Summary of phonon-limited hole mobility at 300 K and volume per atom for crystals that contain phosphorus

Below are the phonon-limited hole mobility at 300 K and volume per atom of 6 crystals that contain phosphorus, as calculated using r2SCAN in VASP. Mobilities combine HSE06 bands (VASP) with GGA electron–phonon couplings (Quantum ESPRESSO). Mean atomic mass is included for reference. It is set by the formula and is not a calculated quantity.

```
crystal   structure  hole mobility at 300 K (cm²/(V s))  mean atomic mass (u)  volume per atom (Å³)
AlInP2        I-42d                              110.73                 50.94                22.869
Ge3P4         P-43m                              105.41                 48.83                20.343
Sn3P4         P-43m                               55.37                 68.58                25.249
GaBPN        Pmc2_1                              187.73                 31.38                11.821
Sr2AuP      Heusler                              317.96                100.80                26.558
Al2BAsP2       P3m1                              234.53                 33.61                18.337
```

The volume per atom and the phonon-limited hole mobility at 300 K do not appear to be related in any consistent way here. Of the crystals listed, Sr2AuP has the highest phonon-limited hole mobility at 300 K (317.96 cm²/(V s)) and Sn3P4 the lowest (55.37 cm²/(V s)).